The table lists density of states near the Fermi level, work function and surface energy for 18 films with (001) faces, calculated with PBEsol in Quantum ESPRESSO.

| crystal | crystal structure | film | DOS within 0.2 eV of the Fermi level (states/eV per atom) | work function (eV) | surface energy (J/m²) |
|---|---|---|---|---|---|
| Mg3Ru2(001) | P4_132 | 3.4 Å | 1.07 | 3.906 | 1.580 |
| CuAu2(001) | C2/c | 4.6 Å | 0.33 | 5.326 | 1.129 |
| Zr3CN2(001) | Immm | 14.6 Å | 0.33 | 2.546 | 2.655 |
| FeF2(001) | rutile | 4.2 Å | 0.50 | 4.098 | 0.576 |
| Ti2C(001) | Fd-3m | 6.4 Å | 0.77 | 3.886 | 2.169 |
| Ti2N(001) | rutile | 7.5 Å | 0.94 | 3.212 | 3.027 |
| AuO2(001) | I4_1/amd | 4.7 Å | 1.75 | 6.681 | 1.542 |
| NbC(001) | rock salt | 11.1 Å | 0.36 | 3.791 | 1.709 |
| HfC(001) | rock salt | 16.1 Å | 0.13 | 4.227 | 1.956 |
| Mg4Ni3(001) | C2/m | 16.0 Å | 0.62 | 3.902 | 1.240 |
| NbPS(001) | Immm | 17.9 Å | 0.43 | 5.110 | 1.428 |
| Ni3Sn4(001) | C2/m | 10.0 Å | 0.57 | 4.371 | 1.081 |
| MoGe2(001) | Pnma | 17.1 Å | 0.31 | 4.005 | 2.441 |
| CaBi2(001) | Cmcm | 9.0 Å | 0.43 | 3.617 | 0.595 |
| Co(001) | fcc | 20.8 Å | 1.13 | 4.812 | 2.960 |
| Ti2Ta2Nb2C3(001) | C2/m | 21.7 Å | 0.60 | 4.532 | 2.716 |
| Ba2RuO4(001) | I4/mmm | 20.0 Å | 0.58 | 2.016 | 0.440 |
| Al12W(001) | Im-3 | 3.8 Å | 0.57 | 4.226 | 1.395 |

From these data, no systematic connection between surface energy and density of states near the Fermi level can be stated.